We ran PET-OMAD-S calculations in UPET on 8 crystals of space group P6_322, and what you see in the table are the resulting lattice parameter a, formation energy and density.

| crystal | a (Å) | formation energy (eV/atom) | density (g/cm³) |
|---|---|---|---|
| Nb3CN2 | 5.1906 | -1.113 | 8.3 |
| TaAl5 | 4.9377 | -0.176 | 5.5 |
| Hf3CN2 | 5.4629 | -1.557 | 13.6 |
| Nb3C2N | 5.2510 | -0.851 | 8.2 |
| Al5W | 4.8646 | -0.143 | 5.8 |
| Al5Mo | 4.8747 | -0.228 | 4.2 |
| NbAl5 | 4.9500 | -0.234 | 4.0 |
| ZrMo2N3 | 5.0346 | -0.945 | 8.6 |

The density spans from 4.0 g/cm³ for NbAl5 up to 13.6 g/cm³ for Hf3CN2. There's a tendency here in the other direction. Where the formation energy is higher, the density is usually lower. Against the trend, Al5W has a higher formation energy than NbAl5, -0.143 eV/atom against -0.234 eV/atom, and a density that is higher, 5.8 g/cm³ against 4.0 g/cm³. Take the 4 crystals that contain aluminium. Their mean density is 4.9 g/cm³. For the remaining crystals it's 9.7 g/cm³.